Crystals of space group P4/mmm: maximum atomic spin moments

For 19 crystals of space group P4/mmm, the maximum atomic spin moments were calculated with PBEsol, using Quantum ESPRESSO 7.5. The results are collected in the table that follows. The crystal structures used here had previously been relaxed with PBE. Mean atomic masses follow from the chemical formulas and are therefore not computed quantities. Calculations of this kind cannot show whether all of these crystals can actually be made, and some of them exist only on paper.

| crystal | max. spin moment of an atom (μB) | mean atomic mass (u) |
|---|---|---|
| Ba2TiRuO6 | 0.16 | 52 |
| Ni9PdPt2 | 0.77 | 85 |
| NiPt | 0.80 | 127 |
| LaTiAl2O6 | 0.94 | 34 |
| BaSrRu2O6 | 0.97 | 52 |
| Ni9PtRu2 | 1.03 | 77 |
| BaSr2Ru3O9 | 1.05 | 51 |
| YCoPb5 | 1.06 | 169 |
| Sr2NbVO6 | 1.14 | 42 |
| Ca2TiCrO6 | 1.55 | 28 |
| MnAl2Cu | 2.22 | 43 |
| CoCuO2 | 2.23 | 39 |
| Ba2FeNiO6 | 2.68 | 49 |
| FeCo2Ni | 2.69 | 58 |
| La2TiFeO6 | 2.71 | 48 |
| Sr2MnFeO6 | 2.79 | 38 |
| Fe2PdPt | 3.02 | 103 |
| FePd | 3.03 | 81 |
| LaAl2FeO6 | 3.87 | 34 |

Among these crystals, LaAl2FeO6 has the largest maximum atomic spin moment, at 3.87 μB, and Ba2TiRuO6 the smallest, at 0.16 μB. Within this set, mean atomic mass and maximum atomic spin moment vary without an evident link. The 7 crystals that contain iron have a mean maximum atomic spin moment of 2.97 μB, the others one of 1.16 μB.